Listed here are 11 crystals that contain strontium with their density and volume per atom. The values were calculated with PBEsol, using VASP 6.6.1. The column of mean atomic mass is fixed by the formula of each crystal and is not a computed result.

```
crystal      structure  density (g/cm³)  mean atomic mass (u)  volume per atom (Å³)
BaSrPb2           Amm2              7.0                   160                 37.90
SrHfSb2Te2        P4mm              7.7                   127                 27.60
Sr3Zr3In2C2      P-4m2              5.7                    79                 23.08
SrEuSiGe3         Imm2              5.9                    81                 22.91
Sr3Cu2PbO6         P-1              6.7                    58                 14.41
SrZr3O6         P4/mmm              5.5                    46                 13.73
Sr3Mo2O7        I4/mmm              5.9                    47                 13.24
Sr4ZrTi3O12       Pmmm              5.2                    39                 12.41
Sr2MnWO6         Fm-3m              7.0                    51                 12.14
BaSrCr2O6        Fm-3m              6.2                    42                 11.33
SrCaTiMnO6        Pmmm              4.9                    33                 11.04
```

There is a general tendency for the density to be higher in crystals with a higher mean atomic mass. The tendency does not hold for Sr3Zr3In2C2 and BaSrCr2O6. With a mean atomic mass of 79 u, Sr3Zr3In2C2 exceeds BaSrCr2O6 (42 u), while its density of 5.7 g/cm³ is lower than the 6.2 g/cm³ of BaSrCr2O6. The atoms of Sr3Zr3In2C2 are heavier than those of BaSrCr2O6, yet Sr3Zr3In2C2 is less dense. The explanation is the volume per atom, 23.08 Å³ for Sr3Zr3In2C2 and 11.33 Å³ for BaSrCr2O6. Density being mean atomic mass divided by volume per atom, the additional room outweighs the heavier atoms. The density is highest for SrHfSb2Te2 and lowest for SrCaTiMnO6, the two values being 7.7 g/cm³ and 4.9 g/cm³.